For 10 crystals of space group I4_1/a, the band gaps below were calculated with r2SCAN using VASP 6.6.1. All calculations use structures relaxed earlier with PBE. The formula, not the calculation, gives the mean atomic mass.

| crystal | band gap (eV) | mean atomic mass (u) |
|---|---|---|
| HfV2H4 | 0.00 | 40.6 |
| NaIO4 | 2.46 | 35.6 |
| KIO4 | 2.93 | 38.3 |
| LaNbO4 | 4.56 | 49.3 |
| NiAu2O4 | 0.00 | 73.8 |
| HfSnS4 | 0.49 | 70.9 |
| ZrHfO4 | 4.85 | 55.6 |
| NiCu2O4 | 0.00 | 35.7 |
| LiIO4 | 2.62 | 33.0 |
| KMoO4 | 0.00 | 33.2 |

Across these crystals, band gap and mean atomic mass vary without a clear connection. The band gap does not follow the group in one direction (LiIO4 2.62 eV, NaIO4 2.46 eV, KIO4 2.93 eV).